Below are lattice parameter c and longitudinal speed of sound for 9 crystals with the rutile structure. They come from calculations with r2SCAN, carried out in VASP.

| crystal | c (Å) | longitudinal speed of sound (km/s) |
|---|---|---|
| MnF2 | 3.2947 | 5.9 |
| CoF2 | 3.1810 | 6.0 |
| FeF2 | 3.3302 | 6.1 |
| NiF2 | 3.0627 | 6.2 |
| SnO2 | 3.2079 | 7.0 |
| MgF2 | 3.0353 | 7.6 |
| NbO2 | 2.9215 | 8.3 |
| MgH2 | 2.9892 | 8.5 |
| SiO2 | 2.6730 | 12.0 |

- In most pairs of crystals, the one with the larger lattice parameter c has the lower longitudinal speed of sound.
- The tendency does not hold for FeF2 and MnF2. Although FeF2 has the larger lattice parameter c, 3.3302 Å compared with 3.2947 Å, its longitudinal speed of sound of 6.1 km/s is higher than the 5.9 km/s of MnF2.
- Of all entries, SiO2 shows the highest longitudinal speed of sound (12.0 km/s) and MnF2 the lowest (5.9 km/s).